# Survey of films that contain silicon with respect to electron affinity, minimum direct gap and ionisation energy

For 18 films that contain silicon, the electron affinity, minimum direct gap and ionisation energy were calculated with HSE06 using VASP. The results are collected in the following table. The crystal structures used in these calculations had previously been relaxed with PBEsol.

```json
[
  {"crystal": "Al2Si2O7(001)", "crystal structure": "–", "film": "9 Å, Al at the surface", "electron affinity (eV)": 1.70, "minimum direct gap (eV)": 6.6, "ionisation energy (eV)": 8.2},
  {"crystal": "Si3Ge2Sn(11-20)", "crystal structure": "P3m1", "film": "4.0 Å, H-capped", "electron affinity (eV)": 2.69, "minimum direct gap (eV)": 2.8, "ionisation energy (eV)": 5.5},
  {"crystal": "Lu2Si2O7(110)", "crystal structure": "C2/m", "film": "5.3 Å", "electron affinity (eV)": 2.42, "minimum direct gap (eV)": 5.2, "ionisation energy (eV)": 7.6},
  {"crystal": "Mg5Si5Bi2As8(11-20)", "crystal structure": "–", "film": "10 Å, Bi at the surface", "electron affinity (eV)": 4.04, "minimum direct gap (eV)": 0.7, "ionisation energy (eV)": 4.8},
  {"crystal": "Si5Ge(100)", "crystal structure": "Imm2", "film": "7.8 Å, H-capped", "electron affinity (eV)": 3.22, "minimum direct gap (eV)": 1.9, "ionisation energy (eV)": 5.1},
  {"crystal": "SiGe5(100)", "crystal structure": "Imm2", "film": "8.0 Å, H-capped", "electron affinity (eV)": 3.00, "minimum direct gap (eV)": 1.9, "ionisation energy (eV)": 4.9},
  {"crystal": "Si3GeSn2(100)", "crystal structure": "Imm2", "film": "4.1 Å, H-capped", "electron affinity (eV)": 3.10, "minimum direct gap (eV)": 2.2, "ionisation energy (eV)": 5.3},
  {"crystal": "TiSiN2O(010)", "crystal structure": "Cc", "film": "11.6 Å", "electron affinity (eV)": 2.96, "minimum direct gap (eV)": 3.1, "ionisation energy (eV)": 6.0},
  {"crystal": "SiGe4Sn(010)", "crystal structure": "Imm2", "film": "8.2 Å, H-capped", "electron affinity (eV)": 3.24, "minimum direct gap (eV)": 1.5, "ionisation energy (eV)": 4.8},
  {"crystal": "TiSi3C4(11-20)", "crystal structure": "P3m1", "film": "6.3 Å", "electron affinity (eV)": 3.60, "minimum direct gap (eV)": 2.0, "ionisation energy (eV)": 5.5},
  {"crystal": "SiGe3H(010)", "crystal structure": "–", "film": "13 Å, H-capped, H at the surface", "electron affinity (eV)": 3.60, "minimum direct gap (eV)": 1.1, "ionisation energy (eV)": 4.7},
  {"crystal": "SiGe2Br(001)", "crystal structure": "–", "film": "10 Å, H-capped, Br at the surface", "electron affinity (eV)": 4.42, "minimum direct gap (eV)": 1.4, "ionisation energy (eV)": 5.8},
  {"crystal": "Si5Sn(11-20)", "crystal structure": "P3m1", "film": "7.9 Å, H-capped", "electron affinity (eV)": 3.28, "minimum direct gap (eV)": 1.8, "ionisation energy (eV)": 5.1},
  {"crystal": "Si2Ge3Sn(010)", "crystal structure": "Cm", "film": "6.1 Å, H-capped", "electron affinity (eV)": 2.96, "minimum direct gap (eV)": 2.1, "ionisation energy (eV)": 5.1},
  {"crystal": "Cd2Si2AsP3(11-20)", "crystal structure": "–", "film": "8 Å, As at the surface", "electron affinity (eV)": 4.32, "minimum direct gap (eV)": 1.3, "ionisation energy (eV)": 5.4},
  {"crystal": "Si3Sn(11-20)", "crystal structure": "P3m1", "film": "4.0 Å, H-capped", "electron affinity (eV)": 2.44, "minimum direct gap (eV)": 3.9, "ionisation energy (eV)": 6.0},
  {"crystal": "ThSiO4(110)", "crystal structure": "–", "film": "13 Å, O at the surface", "electron affinity (eV)": 2.22, "minimum direct gap (eV)": 5.9, "ionisation energy (eV)": 8.1},
  {"crystal": "TiSiO4(100)", "crystal structure": "Cmmm", "film": "15.6 Å", "electron affinity (eV)": 6.16, "minimum direct gap (eV)": 2.5, "ionisation energy (eV)": 8.6}
]
```

As a rule, the crystals whose electron affinity is larger are those whose minimum direct gap is smaller. The tendency is not without exceptions. One departure from the trend concerns TiSiO4(100) and SiGe4Sn(010). With an electron affinity of 6.16 eV, TiSiO4(100) lies above SiGe4Sn(010) at 3.24 eV, but its minimum direct gap, 2.5 eV, is larger than that of SiGe4Sn(010), 1.5 eV. At the two ends of the range in minimum direct gap are Mg5Si5Bi2As8(11-20), with 0.7 eV, and Al2Si2O7(001), with 6.6 eV. The mean minimum direct gap is 4.7 eV for the 5 crystals that contain oxygen and 1.9 eV for all other crystals in the table.